This table holds 10 point defects in crystals that contain cadmium. Each row gives the change in volume per atom and maximum gap near the Fermi level, calculated with r2SCAN in the unnamed plane-wave code.

```
crystal      crystal structure                      defect  change in volume (%)  max. gap near the Fermi level (eV)
CdSnO3                     R-3  Al-doped, cell of 40 atoms                  -2.1                                 1.7
InCdAgSe3                   Cm  Al-doped, cell of 36 atoms                  -0.5                                 0.2
MgCdS2                    P3m1   P-doped, cell of 36 atoms                   0.2                                 2.0
BeCd3S4                  P-43m  As-doped, cell of 32 atoms                   0.8                                 1.6
MgCdSn2O6                   R3  In-doped, cell of 40 atoms                   0.5                                 2.3
CdS                     P6_3mc                     12.5% B                  -2.7                                 1.0
CdPb3Te4                  R-3m  Sb-doped, cell of 32 atoms                   0.6                                 0.6
Zn4Cd2Te3S3                 Cm  Ga-doped, cell of 36 atoms                  -0.4                                 1.0
CdHgS2                  Pna2_1  Zn-doped, cell of 32 atoms                  -1.8                                 0.9
Zn2Cd3S5                    Cm  Mg-doped, cell of 30 atoms                  -0.8                                 2.0
```

At the top of the change in volume per atom scale stands As-doped BeCd3S4, with 0.8 %. At the bottom stands CdS with 12.5% B, with -2.7 %. In this table the change in volume per atom and the maximum gap near the Fermi level show no clear relation.